Below you'll find the maximum atomic spin moments of 9 crystals of three elements. Everything was calculated in Quantum ESPRESSO 7.5 at the PBEsol level. Just to be clear, the mean atomic mass comes from the formula, not from the calculations.

```
crystal   structure  max. spin moment of an atom (μB)  mean atomic mass (u)
VBO3           R-3c                               1.6                    22
MoPO5          P4/n                               0.4                    30
SrMn2O3        Cmmm                               2.8                    41
Zr4Cr3N7       C2/m                               2.3                    44
Co2NiCu         R3m                               1.7                    60
Co2Ni3Pd       P3m1                               1.9                    67
CrInBr3      P2_1/c                               3.4                    81
Fe3CoPt        P4mm                               2.8                    84
MnTeSe       P2_1/c                               3.2                    87
```

The range of maximum atomic spin moment runs from 0.4 μB for MoPO5 up to 3.4 μB for CrInBr3. There's a general trend here: the higher the mean atomic mass, the larger the maximum atomic spin moment, more or less. Co2Ni3Pd and SrMn2O3 don't follow the trend. The mean atomic mass of Co2Ni3Pd is 67 u, that of SrMn2O3 41 u, yet Co2Ni3Pd has the smaller maximum atomic spin moment: 1.9 μB against 2.8 μB. Take the 3 crystals that contain oxygen: mean maximum atomic spin moment 1.6 μB. The others: mean maximum atomic spin moment 2.5 μB.